The table below lists maximum shift of a host atom, outward shift of the neighbours and maximum gap near the Fermi level for 9 point defects in crystals that contain germanium. All values were calculated with PBEsol in GPAW.

```
crystal,crystal structure,defect,max. shift of a host atom (Å),mean outward shift of neighbours (Å),max. gap near the Fermi level (eV)
SiGe2,Imma,"Ge-on-Si antisite, cell of 30 atoms",0.041,0.041,0.361
Si3Ge7,R3m,"Ge-on-Si antisite (site 2 of 3), cell of 30 atoms",0.042,0.039,0.330
SiGe5,C222_1,"Ge-on-Si antisite, cell of 24 atoms",0.038,0.036,0.228
GeSn3O8,Pmmm,"Sn vacancy (site 1 of 3), cell of 23 atoms",0.054,0.032,1.033
Ge2SeS,–,"S-on-Ge antisite (next to 1 S and 2 Se), sheet, cell of 32 atoms",0.499,-0.015,0.510
SiGe4,C2/m,"Si-on-Ge antisite (site 3 of 4), cell of 30 atoms",0.042,-0.040,0.342
Si3Ge3N8,Pm,"N vacancy (site 6 of 8), cell of 27 atoms",0.193,-0.052,1.185
InCuGeSe4,I-4,"Cu-on-In antisite, cell of 35 atoms",0.251,-0.226,0.599
GeH,–,"H vacancy, sheet, cell of 35 atoms",0.808,-0.808,1.158
```

The trend is negative. Crystals whose outward shift of the neighbours is larger usually show a smaller maximum shift of a host atom. Compare the S-on-Ge antisite in Ge2SeS and the N vacancy in Si3Ge3N8. Outward shift of the neighbours: -0.015 Å and -0.052 Å. Maximum shift of a host atom: 0.499 Å and 0.193 Å. So the S-on-Ge antisite in Ge2SeS has the larger outward shift of the neighbours but the larger maximum shift of a host atom. The 5 crystals that contain silicon have a mean maximum shift of a host atom of 0.071 Å. The others average 0.403 Å.